We calculated the gap between filled and empty levels and maximum atomic spin moment of 11 point defects in crystals that contain oxygen with r2SCAN+D3(BJ). The calculations were run in the unnamed code. The results are in the table. The crystal structures were relaxed with PBE before these calculations.

```
crystal,crystal structure,defect,gap between filled and empty levels (eV),max. spin moment of an atom (μB)
ZrHfO4,C2/m,16.7% Sb,0.443,0.16
Sc2TaNbO8,P2,"Cu interstitial, cell of 25 atoms",0.000,0.19
Mg2As2O7,C2/m,"Si-doped, cell of 33 atoms",0.566,0.36
La2O3,P-3m1,"As-doped, cell of 30 atoms",0.000,0.42
HfSiO4,I4_1/amd,"Hf vacancy, cell of 35 atoms",0.000,0.42
Si2GeO6,C2,16.7% N,1.637,0.58
Ba2TiSnO6,Pmm2,"N-doped, cell of 40 atoms",1.081,0.60
HfTiO4,Cm,"Hf vacancy (site 2 of 2), cell of 35 atoms",0.115,0.68
HfGeO4,I4_1/a,"Hf vacancy, cell of 23 atoms",0.000,0.72
Ag2O3,Fdd2,"Ag vacancy, cell of 29 atoms",0.225,1.01
VS2O8,R3,"Li interstitial, cell of 34 atoms",0.058,1.29
```

We see no clear link between the gap between filled and empty levels and the maximum atomic spin moment here.